## Crystals of space group R-3: mean nearest-neighbour distance, band gap and formation energy

This entry records calculated mean nearest-neighbour distance, band gap and formation energy for 10 crystals of space group R-3. All values were obtained with r2SCAN as implemented in VASP.

| crystal | mean nearest-neighbour distance (Å) | band gap (eV) | formation energy (eV/atom) |
|---|---|---|---|
| La3Ir2 | 2.9378 | 0.00 | −0.768 |
| NaNbO3 | 1.9824 | 4.56 | −2.796 |
| ZrV6N7 | 1.9461 | 0.00 | −1.277 |
| Li6WO6 | 1.9047 | 3.65 | −2.256 |
| CoNiS3 | 2.2383 | 0.00 | −0.424 |
| LiVO3 | 1.7926 | 2.90 | −2.571 |
| TlMo6Te8 | 2.7574 | 0.00 | −0.298 |
| YSc2AlO6 | 1.9952 | 4.89 | −3.616 |
| Ba2LaSbO6 | 2.1920 | 4.84 | −2.931 |
| MnSnO3 | 2.0626 | 0.96 | −1.917 |

The 6 crystals that contain oxygen have a mean band gap of 3.63 eV, the remaining ones a mean of 0.00 eV. Crystals with a larger band gap tend to have a lower formation energy. Comparing Li6WO6 with LiVO3 gives a counterexample. The band gap is larger for Li6WO6 (3.65 eV against 2.90 eV), while the formation energy is higher (−2.256 eV/atom against −2.571 eV/atom).